## Calculated band gap, formation energy and density of crystals of space group Pm-3m that contain hydrogen

Listed below are 6 crystals of space group Pm-3m that contain hydrogen together with their band gap, formation energy and density, as calculated with PBE using VASP.

```
crystal  band gap (eV)  formation energy (eV/atom)  density (g/cm³)
RbNa3H4          2.552                      -0.085              1.8
Rb3NaH4          1.528                      -0.104              2.4
LiNi3H4          0.000                      -0.155              6.1
Na3LiH4          3.554                      -0.206              1.3
NaLi3H4          3.471                      -0.303              1.0
Ba3CaH8          0.613                      -0.464              3.4
```

A crystal with a higher density usually has a smaller band gap, with some exceptions. The trend does not hold for Na3LiH4 and NaLi3H4. Although the density of Na3LiH4 is higher, at 1.3 g/cm³ compared with 1.0 g/cm³, its band gap is larger: 3.554 eV against 3.471 eV. The largest band gap in the table belongs to Na3LiH4 (3.554 eV), the smallest to LiNi3H4 (0.000 eV).